**Films with (010) faces that contain tin: mean nearest-neighbour distance and surface energy**

The table covers 10 films with (010) faces that contain tin. Its columns give the mean nearest-neighbour distance and surface energy, computed with MACE-MPA-0 in MACE 0.3.16.

```
crystal	crystal structure	film	mean nearest-neighbour distance (Å)	surface energy (J/m²)
CaSn(010)	Cmcm	17.2 Å	3.136	0.438
Sn3Te2Se(010)	C2/m	6.6 Å	3.041	0.393
Sn5Sb(010)	Cm	9.1 Å	3.013	0.351
SnPb4S5(010)	Immm	8.7 Å	2.903	0.254
GeSn2Pb3(010)	Imm2	20.9 Å	2.816	0.394
InPtSn(010)	Pmmn	6.8 Å	2.762	0.685
Cu2AgSn(010)	P2_1/m	8.9 Å	2.681	0.681
Ni3Ag2Sn2(010)	Cm	10.0 Å	2.555	0.939
SnO2(010)	Pbca	4.8 Å	2.002	0.965
GeSnO4(010)	P2_1/c	4.6 Å	1.886	0.911
```

The largest mean nearest-neighbour distance belongs to CaSn(010), with 3.136 Å. The smallest mean nearest-neighbour distance belongs to GeSnO4(010), with 1.886 Å. Here mean nearest-neighbour distance and surface energy mostly move in opposite directions. A larger mean nearest-neighbour distance usually comes with a lower surface energy. Compare CaSn(010) and SnPb4S5(010). CaSn(010) has the larger mean nearest-neighbour distance, 3.136 Å against 2.903 Å. But its surface energy, 0.438 J/m², is higher than the 0.254 J/m² of SnPb4S5(010).